### Crystals of three elements compared by band gaps

This table brings together 10 crystals of three elements and their band gaps. The numbers come from r2SCAN+rVV10 calculations run in the unnamed plane-wave code. The mean atomic mass is not a result of the calculations. It follows directly from the formula.

| crystal | structure | mean atomic mass (u) | band gap (eV) |
|---|---|---|---|
| PbIF | P4/nmm | 117.70 | 2.1 |
| ZnSnP2 | I-42d | 61.51 | 1.3 |
| SrSiH6 | R-3m | 15.22 | 2.4 |
| K2PtCl6 | Fm-3m | 54.00 | 1.9 |
| Cs2TlF3 | P-6m2 | 87.87 | 1.3 |
| LiNO3 | R-3c | 13.79 | 3.7 |
| BaTiO3 | Amm2 | 46.64 | 2.6 |
| CsSnBr3 | Pm-3m | 98.27 | 0.5 |
| NH4Br | P4/nmm | 16.32 | 4.9 |
| CaZnF4 | I4_1/a | 30.24 | 6.0 |

As a rule of thumb, the band gap tends to be smaller where the mean atomic mass is higher. There are exceptions. Not all crystals follow this pattern. The mean atomic mass is higher for PbIF (117.70 u) than for ZnSnP2 (61.51 u), whereas the band gap of PbIF (2.1 eV) is larger than that of ZnSnP2 (1.3 eV).

CaZnF4 is a further exception. Its mean atomic mass is higher than that of SrSiH6 (30.24 u against 15.22 u), yet its band gap is larger than that of SrSiH6 (6.0 eV against 2.4 eV). Looking down the band gap column, the largest value belongs to CaZnF4 (6.0 eV) and the smallest to CsSnBr3 (0.5 eV).